## Calculated densities of states near the Fermi level of crystals that contain phosphorus

The table below lists the calculated densities of states near the Fermi level of 9 crystals that contain phosphorus, obtained with rSCAN in Quantum ESPRESSO. The crystal structures had been relaxed beforehand with PBEsol. The mean atomic mass is included for reference. It follows from the formula and is not an outcome of the calculations.

| crystal | structure | DOS within 0.2 eV of the Fermi level (states/eV per atom) | mean atomic mass (u) |
|---|---|---|---|
| WP | WC type | 0.37 | 107.41 |
| WP | Pnma | 0.39 | 107.41 |
| TaP | WC type | 0.15 | 105.96 |
| SrCaPI | P4/mmm | 0.07 | 71.39 |
| Y2PICl2 | Pmmm | 0.19 | 67.76 |
| Nb4P3C | Pmmm | 0.55 | 59.57 |
| CoP | Pnma | 0.48 | 44.95 |
| CrP | Pnma | 0.74 | 41.48 |
| ScP | rock salt | 0.11 | 37.97 |

The density of states near the Fermi level spans from 0.07 states/eV per atom for SrCaPI up to 0.74 states/eV per atom for CrP. Within this table, the density of states near the Fermi level and the mean atomic mass show no clear relation to each other.